Work function and density of states near the Fermi level of selected films that contain boron

For 8 films that contain boron, the work function and density of states near the Fermi level given below were computed with GPAW at the PBEsol level. Structural relaxation preceded the present calculations and was carried out with PBE.

```
crystal        crystal structure                    film  work function (eV)  DOS within 0.2 eV of the Fermi level (states/eV per atom)
FeB(001)                    Pnma                   8.0 Å                 4.7                                                       0.68
TiBeB(11-20)               P-6m2                   4.9 Å                 4.4                                                       0.68
VB2(11-20)                P6/mmm                   9.0 Å                 5.3                                                       0.44
MgFeB4(11-20)             P6/mmm                   9.0 Å                 4.3                                                       0.46
Ni2B(101)                 I4/mcm                   8.1 Å                 5.0                                                       0.63
In2B5N7(110)                   –  9 Å, In at the surface                 4.2                                                       0.24
TaB(001)               rock salt                  13.8 Å                 5.0                                                       0.17
ZnRuB4(110)                 Pmm2                   9.8 Å                 4.4                                                       0.25
```

For the crystals listed, the work function shows no evident dependence on the density of states near the Fermi level. The work function ranges from 4.2 eV for In2B5N7(110) to 5.3 eV for VB2(11-20).